Calculated density and mean nearest-neighbour distance: crystals of three elements

For each of 12 crystals of three elements, the table gives density and mean nearest-neighbour distance. These are PBEsol results obtained with VASP.

```
crystal	density (g/cm³)	mean nearest-neighbour distance (Å)
Al4AsP3 (R3m)	2.718	2.38
KAuO2 (Cmcm)	5.792	2.17
GePb3C2 (Cm)	8.945	2.37
Au3Pd4Sn2 (P-3m1)	11.733	2.67
ZrRuN2 (P-3m1)	8.496	2.18
BaFe2Se4 (P6_322)	4.725	2.45
Zn5TeSe4 (I-4m2)	5.450	2.47
ZnSnS2 (R-3m)	5.258	2.63
LiAuO2 (C2/c)	7.619	1.99
Pd4SeO3 (I-42m)	8.021	2.09
MnCrGa (I4mm)	8.391	2.41
TaAgO3 (R3c)	9.351	2.05
```

Sorting by mean nearest-neighbour distance gives no clear pattern in density. Mean nearest-neighbour distance: maximum 2.67 Å (Au3Pd4Sn2), minimum 1.99 Å (LiAuO2). For Al4AsP3 and GePb3C2, mean nearest-neighbour distance is almost the same (2.38 Å, 2.37 Å), while density is clearly not (2.718 g/cm³, 8.945 g/cm³).